I run r2SCAN calculations in VASP 6.6.1 for 16 crystals that contain indium, and the table shows the resulting band gap and effective electron mass. The geometries are those relaxed with PBEsol, a separate step with another method. The column with the mean atomic mass needs no calculation beyond the formula.

| crystal | structure | band gap (eV) | electron mass (mₑ) | mean atomic mass (u) |
|---|---|---|---|---|
| LiIn5Te8 | C2 | 0.86 | 0.138 | 114 |
| ZnIn2Se4 | Ama2 | 1.23 | 0.138 | 87 |
| AlInSe2 | Pmn2_1 | 1.38 | 0.234 | 75 |
| Al6InSb5As2 | Imm2 | 1.10 | 0.165 | 74 |
| AlGaInAs3 | Cc | 1.12 | 0.070 | 73 |
| AlGaInAs3 | Imm2 | 0.99 | 0.070 | 73 |
| Al3In4As4P3 | R3m | 0.98 | 0.095 | 67 |
| InAgW2O8 | P2 | 1.55 | 2.301 | 60 |
| YInN2 | Cm | 1.68 | 0.195 | 58 |
| AlInS3 | P6_3/mmc | 1.81 | 0.188 | 48 |
| ScInO3 | Cm | 3.32 | 0.401 | 42 |
| Ga2InBN4 | Pm | 1.67 | 0.204 | 40 |
| Sc3InN4 | C2/m | 1.08 | 0.378 | 38 |
| AlInO3 | C2/m | 3.24 | 0.312 | 38 |
| Sc2GaInO6 | P-6m2 | 2.96 | 0.431 | 37 |
| Na2ScInF6 | Fm-3m | 2.65 | 0.802 | 32 |

The mean effective electron mass is 0.861 mₑ among the crystals that contain oxygen (there are 4) and 0.223 mₑ among the others. I see a tendency for the effective electron mass to be smaller in crystals whose mean atomic mass is higher. Compare InAgW2O8 with AlInO3. The mean atomic mass is 60 u for InAgW2O8 and 38 u for AlInO3. The effective electron mass is 2.301 mₑ and 0.312 mₑ. So InAgW2O8 has the higher mean atomic mass and yet the larger effective electron mass. One more counterexample involves Al3In4As4P3 and AlInSe2. For Al3In4As4P3 the mean atomic mass is 67 u, and for AlInSe2 it is 75 u, so AlInSe2 has the higher mean atomic mass, but the effective electron mass of AlInSe2 (0.234 mₑ) is larger than that of Al3In4As4P3 (0.095 mₑ).